**Computed Debye temperature, Poisson's ratio and maximum zone-centre phonon frequency without LO shift for crystals of three elements**

We ran MACE-MPA-0+D3(BJ) calculations in MACE for 18 crystals of three elements. The table shows the resulting Debye temperature, Poisson's ratio and maximum zone-centre phonon frequency without LO shift.

| crystal | elastic Debye temperature (K) | Poisson's ratio | max. phonon at Γ, no LO shift (cm⁻¹) |
|---|---|---|---|
| Zn2PI (P3m1) | 162.90 | 0.39 | 342.06 |
| LaYS3 (P3m1) | 231.53 | 0.38 | 285.78 |
| TaFeSb (half-Heusler) | 320.47 | 0.37 | 206.86 |
| NbTlC2 (P6_3mc) | 218.62 | 0.36 | 552.83 |
| HfTeO4 (Cmmm) | 393.78 | 0.35 | 659.41 |
| MgSn5O6 (Cm) | 219.52 | 0.35 | 525.71 |
| YGaO3 (P3m1) | 360.74 | 0.34 | 657.81 |
| PaYO4 (I4_1/amd) | 431.97 | 0.34 | 646.51 |
| TaSbO5 (Amm2) | 485.06 | 0.31 | 873.91 |
| Sc5GaN6 (P-6m2) | 612.95 | 0.30 | 615.23 |
| Hf3Si3N8 (R3) | 486.42 | 0.29 | 805.38 |
| Zr3HfO8 (Pm) | 501.74 | 0.29 | 675.90 |
| Ga5AsP4 (Cm) | 371.97 | 0.29 | 370.21 |
| ScAlO3 (R32) | 778.71 | 0.28 | 673.28 |
| SnSiO4 (Cmmm) | 734.00 | 0.26 | 836.29 |
| Lu2Si2O7 (P2_1/m) | 476.33 | 0.26 | 1034.86 |
| MgGeO3 (R32) | 692.75 | 0.26 | 685.23 |
| Si3SnO8 (Immm) | 875.75 | 0.25 | 932.52 |

Where the Poisson's ratio is higher, the maximum zone-centre phonon frequency without LO shift is usually lower. HfTeO4 and Ga5AsP4 break the trend. With 0.35, the Poisson's ratio of HfTeO4 is higher than the 0.29 of Ga5AsP4. The maximum zone-centre phonon frequency without LO shift of HfTeO4 is higher, though: 659.41 cm⁻¹ against 370.21 cm⁻¹. Of all crystals here, Lu2Si2O7 has the highest maximum zone-centre phonon frequency without LO shift (1034.86 cm⁻¹) and TaFeSb the lowest maximum zone-centre phonon frequency without LO shift (206.86 cm⁻¹).